# Films with (110) faces that contain germanium: minimum direct gap, ionisation energy and electron affinity

Collected below are 10 films with (110) faces that contain germanium and their minimum direct gap, ionisation energy and electron affinity, each value the result of an HSE06 calculation in VASP 6.6.1. The atoms sit where a prior relaxation with PBEsol placed them.

```json
[
  {"crystal": "SiGeO4(110)", "crystal structure": "I4_1md", "film": "6.5 Å", "minimum direct gap (eV)": 4.9, "ionisation energy (eV)": 9.729, "electron affinity (eV)": 4.9},
  {"crystal": "GeS2(110)", "crystal structure": "I-42d", "film": "5.9 Å", "minimum direct gap (eV)": 3.1, "ionisation energy (eV)": 7.350, "electron affinity (eV)": 4.3},
  {"crystal": "MgGeAs2(110)", "crystal structure": "I-42d", "film": "8.4 Å", "minimum direct gap (eV)": 1.6, "ionisation energy (eV)": 5.620, "electron affinity (eV)": 4.1},
  {"crystal": "SiGeSn(110)", "crystal structure": "C2/m", "film": "7.9 Å, H-capped", "minimum direct gap (eV)": 2.8, "ionisation energy (eV)": 5.325, "electron affinity (eV)": 3.1},
  {"crystal": "Si3Ge2(110)", "crystal structure": "C2/m", "film": "7.7 Å, H-capped", "minimum direct gap (eV)": 2.4, "ionisation energy (eV)": 5.278, "electron affinity (eV)": 3.1},
  {"crystal": "SiGe(110)", "crystal structure": "zinc blende", "film": "7.9 Å, H-capped", "minimum direct gap (eV)": 1.9, "ionisation energy (eV)": 4.991, "electron affinity (eV)": 3.1},
  {"crystal": "GeSn(110)", "crystal structure": "zinc blende", "film": "10.8 Å, H-capped", "minimum direct gap (eV)": 1.3, "ionisation energy (eV)": 4.750, "electron affinity (eV)": 3.6},
  {"crystal": "HfPtGe(110)", "crystal structure": "half-Heusler", "film": "10.8 Å", "minimum direct gap (eV)": 0.5, "ionisation energy (eV)": 4.452, "electron affinity (eV)": 4.1},
  {"crystal": "GeSnTe2(110)", "crystal structure": "P4/mmm", "film": "12.2 Å", "minimum direct gap (eV)": 0.8, "ionisation energy (eV)": 4.329, "electron affinity (eV)": 3.6},
  {"crystal": "ZrPtGe(110)", "crystal structure": "half-Heusler", "film": "8.7 Å", "minimum direct gap (eV)": 0.4, "ionisation energy (eV)": 4.144, "electron affinity (eV)": 3.8}
]
```

By and large, the larger the minimum direct gap, the higher the ionisation energy. Si3Ge2(110) and MgGeAs2(110) go against this tendency. Si3Ge2(110) has the larger minimum direct gap (2.4 eV against 1.6 eV), yet its ionisation energy is lower than that of MgGeAs2(110): 5.278 eV compared with 5.620 eV. Split the table in two. The 4 crystals that contain silicon average 3.0 eV in minimum direct gap, the remainder 1.3 eV.